**Table of mean nearest-neighbour distance and formation energy for crystals that contain indium**

Below you will find 9 crystals that contain indium, each with its mean nearest-neighbour distance and formation energy as calculated in UPET 0.3.1 with PET-OMat-S.

```
crystal     structure  mean nearest-neighbour distance (Å)  formation energy (eV/atom)
In3Au2Sb          R3m                                 2.90                     -0.1705
InAgAuPd         P3m1                                 2.80                     -0.1123
In3Sb2As         Imm2                                 2.75                     -0.1458
Nb6InCd          Pm-3                                 2.74                      0.1124
In3Ni2Pd         Cmmm                                 2.69                     -0.2763
In2Ni3Sn2        C2/m                                 2.62                     -0.1991
GaIn3As2P2         Pm                                 2.54                     -0.2314
GaIn3AsP3        Pmm2                                 2.53                     -0.2529
Al3InB2P6          Cm                                 2.17                     -0.2921
```

Nb6InCd has the highest formation energy in the table, at 0.1124 eV/atom. The lowest formation energy belongs to Al3InB2P6, at -0.2921 eV/atom. There is a tendency for a larger mean nearest-neighbour distance to go with a higher formation energy. It is a tendency, not a strict rule. The tendency does not hold for In3Au2Sb and Nb6InCd. Although In3Au2Sb has a larger mean nearest-neighbour distance (2.90 Å against 2.74 Å), its formation energy (-0.1705 eV/atom) is lower than that of Nb6InCd (0.1124 eV/atom).